For 7 crystals of space group C2/m that contain chlorine, the lattice parameter c and effective electron mass were calculated with rev-vdW-DF2 using Quantum ESPRESSO 7.5 and are given below.

\begin{tabular}{lrr}
\hline
crystal & c (Å) & electron mass (mₑ) \\
\hline
GeSnCl4 & 7.10 & 0.56 \\
CdSnCl4 & 7.13 & 0.65 \\
Zn3Bi2S2Cl8 & 9.04 & 0.71 \\
Cd3Bi2S2Cl8 & 9.16 & 0.76 \\
SnPbCl4 & 7.68 & 0.78 \\
Mg3Bi2S2Cl8 & 8.88 & 0.93 \\
Hg3Bi2S2Cl8 & 9.34 & 1.59 \\
\hline
\end{tabular}

The lattice parameter c and the effective electron mass tend to rise together: a larger lattice parameter c usually comes with a larger effective electron mass. Zn3Bi2S2Cl8 and SnPbCl4 run against this tendency. The lattice parameter c is 9.04 Å for Zn3Bi2S2Cl8 and 7.68 Å for SnPbCl4, but the effective electron mass of Zn3Bi2S2Cl8, 0.71 mₑ, is smaller than that of SnPbCl4, 0.78 mₑ.

The comparison of Cd3Bi2S2Cl8 with Mg3Bi2S2Cl8 likewise departs from the trend: with a larger lattice parameter c of 9.16 Å against 8.88 Å, Cd3Bi2S2Cl8 still has a smaller effective electron mass, 0.76 mₑ compared with 0.93 mₑ. In this set, GeSnCl4 has the smallest lattice parameter c, 7.10 Å, and Hg3Bi2S2Cl8 the largest, 9.34 Å. The lattice parameter c increases steadily down the group in the series Zn3Bi2S2Cl8 9.04 Å, Cd3Bi2S2Cl8 9.16 Å, Hg3Bi2S2Cl8 9.34 Å. The 4 crystals that contain sulfur have a mean lattice parameter c of 9.11 Å. For the others, the mean is 7.30 Å.